## Table of gap between filled and empty levels and change in volume per atom for lead-doped crystals

The table lists the calculated gap between filled and empty levels and change in volume per atom of 6 lead-doped crystals, obtained with HISS in the unnamed code.

| crystal | crystal structure | defect | gap between filled and empty levels (eV) | change in volume (%) |
|---|---|---|---|---|
| Cu2ZnSnSe4 | I-42m | Pb-doped, cell of 40 atoms | 0.9 | 0.4 |
| ZnSnAs2 | I-42d | Pb-doped, cell of 32 atoms | 0.9 | 0.6 |
| CdSiP2 | I-42d | Pb-doped, cell of 40 atoms | 0.9 | 1.5 |
| HgS | zinc blende | Pb-doped, cell of 32 atoms | 1.1 | 2.0 |
| ZnTe | wurtzite | Pb-doped, cell of 36 atoms | 1.8 | 3.0 |
| ZnS | P6_3mc | Pb-doped, cell of 32 atoms | 2.4 | 3.9 |

Where the gap between filled and empty levels is larger, the change in volume per atom is mostly larger as well.